Outward shift of the neighbours and density of states near the Fermi level across point defects in crystals that contain barium

Let's look at 16 point defects in crystals that contain barium. We use the unnamed code with r2SCAN to calculate their outward shift of the neighbours and density of states near the Fermi level, and the table sums them up.

| crystal | crystal structure | defect | mean outward shift of neighbours (Å) | DOS within 0.4 eV of the Fermi level (states/eV per atom) |
|---|---|---|---|---|
| Ba3FeBi2O9 | P-3m1 | O vacancy (next to 2 Bi), cell of 29 atoms | -0.164 | 0.1 |
| Ba2CuHgO4 | P4/mmm | O vacancy (5-fold site), cell of 31 atoms | -0.106 | 0.1 |
| BaCuRuAs2 | I-4m2 | Ru vacancy, cell of 24 atoms | 0.062 | 0.7 |
| BaAl2 | cubic Laves | Al vacancy, cell of 23 atoms | 0.184 | 0.5 |
| Ba6NO3F2 | C2/m | O vacancy (site 1 of 2), cell of 35 atoms | 0.102 | 0.3 |
| BaCuAs | P6_3/mmc | Cu vacancy, cell of 23 atoms | 0.080 | 0.2 |
| Ba2IrO4 | I4/mmm | O vacancy (next to 2 Ir), cell of 34 atoms | -0.159 | 0.5 |
| Ba2RuPbO6 | I4/m | Pb-on-Ba antisite, cell of 30 atoms | -0.002 | 0.1 |
| BaNb2PbO6 | P4/mmm | O vacancy (site 2 of 2), cell of 29 atoms | -0.002 | 0.3 |
| AcBa3 | P6_3/mmc | Ac vacancy, cell of 23 atoms | -0.002 | 1.7 |
| Ba3HfPb2O9 | P4/mmm | Hf-on-Ba antisite (site 2 of 2), cell of 30 atoms | -0.327 | 0.1 |
| Ba4Mg2In2Si3Ge | Fmm2 | In vacancy, cell of 23 atoms | 0.036 | 0.4 |
| BaPtP | P2_13 | P vacancy, cell of 23 atoms | 0.412 | 0.4 |
| BaFe2As2 | I4/mmm | Fe-on-As antisite, cell of 25 atoms | -0.199 | 0.7 |
| Ba2TiNbO6 | P4/mmm | Ti-on-Ba antisite, cell of 30 atoms | -0.007 | 0.3 |
| BaPtSi3 | I4mm | Si vacancy (5-fold site), cell of 24 atoms | 0.370 | 0.3 |

If we scan the outward shift of the neighbours column, the P vacancy in BaPtP comes out on top and the Hf-on-Ba antisite in Ba3HfPb2O9 ends up at the bottom. Sorting by density of states near the Fermi level doesn't sort the crystals by outward shift of the neighbours in any clear way. We get a mean outward shift of the neighbours of -0.083 Å for the 8 crystals that contain oxygen and 0.118 Å for all the others.